Here you find 9 point defects in crystals that contain sulfur. For each of them, the maximum atomic spin moment and gap between filled and empty levels were calculated with r2SCAN+rVV10 in the unnamed code, and the table shows the results. For the structure relaxation, r2SCAN was used, which is not the method behind the values shown here.

```
crystal      crystal structure                             defect  max. spin moment of an atom (μB)  gap between filled and empty levels (eV)
Na2H6SeSO10                 P1         Hg-doped, cell of 40 atoms                              0.26                                      0.56
Zn2SeS                    P3m1         Fe-doped, cell of 32 atoms                              3.35                                      0.00
Mg2ZnCd2S5                Imm2         As-doped, cell of 30 atoms                              0.37                                      0.45
WMoSe2S2                     –  Bi-doped, sheet, cell of 36 atoms                              0.14                                      0.28
Zn2CdHgS4                 P3m1         Mn-doped, cell of 32 atoms                              4.21                                      1.11
Sc2S3                     Fddd         Ti-doped, cell of 40 atoms                              0.71                                      0.14
CuSbS2                    Pnma         Ru-doped, cell of 32 atoms                              0.62                                      0.14
NaCrS2                    R-3m         Br-doped, cell of 28 atoms                              2.99                                      0.00
Ag2SO3                  P2_1/c         Bi-doped, cell of 48 atoms                              0.15                                      0.09
```

Of all crystals in the table, Mn-doped Zn2CdHgS4 has the largest maximum atomic spin moment (4.21 μB), and Bi-doped WMoSe2S2 has the smallest maximum atomic spin moment (0.14 μB). The gap between filled and empty levels does not follow the maximum atomic spin moment in any clear way here. If you split the table into the 3 crystals that contain zinc and the rest, the mean maximum atomic spin moment is 2.64 μB for the first group and 0.81 μB for the second.